### Computed maximum atomic spin moment and maximum gap near the Fermi level for point defects in crystals that contain oxygen

All values in the table were calculated with r2SCAN using VASP 6.6.1. They cover the maximum atomic spin moment and maximum gap near the Fermi level of 7 point defects in crystals that contain oxygen. Geometries were taken from a prior relaxation with PBEsol.

```
crystal,crystal structure,defect,max. spin moment of an atom (μB),max. gap near the Fermi level (eV)
Al3GaO6,R3,"Al vacancy (site 3 of 3), cell of 39 atoms",0.406,5.136
Si2GeO6,C2,"In-doped, cell of 36 atoms",0.140,4.819
CaV2O6,C2/m,"Ti-doped, cell of 27 atoms",0.469,2.654
HfSiO4,I4_1/amd,"Re-doped, cell of 48 atoms",0.845,2.104
MoPO5,P4/n,"P-on-Mo antisite, cell of 28 atoms",0.891,1.794
MnO,R-3m,"Mn vacancy, −3.6% biaxial strain in the (0001) plane, cell of 27 atoms",4.425,1.553
LuAgO2,R-3m,"Mn-doped, cell of 28 atoms",3.951,1.116
```

Across the table, the maximum atomic spin moment largely falls as the maximum gap near the Fermi level rises. Compare the Al vacancy in Al3GaO6 and In-doped Si2GeO6: maximum gap near the Fermi level 5.136 eV and 4.819 eV, maximum atomic spin moment 0.406 μB and 0.140 μB. Despite the larger maximum gap near the Fermi level, the Al vacancy in Al3GaO6 has the larger maximum atomic spin moment. In the table, Mn-doped LuAgO2 has the smallest maximum gap near the Fermi level, 1.116 eV, and the Al vacancy in Al3GaO6 the largest, 5.136 eV.